# Crystals that contain tungsten: elastic constant C44, density and shear modulus

The table below lists the elastic constant C44, density and shear modulus of 17 crystals that contain tungsten. All values were calculated with PBE in CP2K.

| crystal | structure | C44 (GPa) | density (g/cm³) | shear modulus (GPa) |
|---|---|---|---|---|
| WP | WC type | 178.5 | 12.223 | 144.30 |
| TiWSeS | P3m1 | 129.5 | 9.054 | 87.26 |
| NiW3 | Fm-3m | 125.7 | 16.980 | 48.86 |
| WC | rock salt | 125.0 | 15.621 | 177.76 |
| TaW2 | I4/mmm | 114.8 | 18.268 | 121.10 |
| TaAl6W | P4/mmm | 97.8 | 6.999 | 41.26 |
| V2W | cubic Laves | 93.5 | 11.127 | 96.91 |
| WSiC2 | P6_3mc | 87.5 | 8.374 | 118.90 |
| Ta3W | P4/mmm | 77.3 | 17.228 | 74.66 |
| WAs | I4_1md | 75.0 | 13.003 | 80.81 |
| TaNbW2 | F-43m | 62.4 | 15.777 | 74.84 |
| WO3 | P4/nmm | 57.0 | 6.852 | 92.02 |
| WS2 | Fd-3m | 53.4 | 7.735 | 50.26 |
| WC | wurtzite | 39.8 | 12.945 | 67.37 |
| WPb2 | P6_422 | 32.9 | 14.493 | 29.16 |
| CaWO4 | I4_1/amd | 22.1 | 5.125 | 25.69 |
| TiWTe8 | P422 | 9.6 | 6.813 | 18.01 |

Of all entries, WC (rock salt) has the highest shear modulus (177.76 GPa) and TiWTe8 has the lowest shear modulus (18.01 GPa). As a rough rule in this set, the higher the elastic constant C44, the higher the shear modulus, with some pairs breaking the pattern.

There are exceptions, NiW3 among them. Its elastic constant C44 (125.7 GPa) is higher than that of WO3 (57.0 GPa), while its shear modulus (48.86 GPa) is lower than that of WO3 (92.02 GPa). There is also an exception in TaAl6W relative to TaNbW2. Its elastic constant C44 of 97.8 GPa is higher than the 62.4 GPa of TaNbW2, but its shear modulus of 41.26 GPa is lower than TaNbW2's 74.84 GPa. NiW3 and WC (rock salt) are almost equal in elastic constant C44, at 125.7 GPa and 125.0 GPa. In shear modulus they are clearly apart, at 48.86 GPa and 177.76 GPa.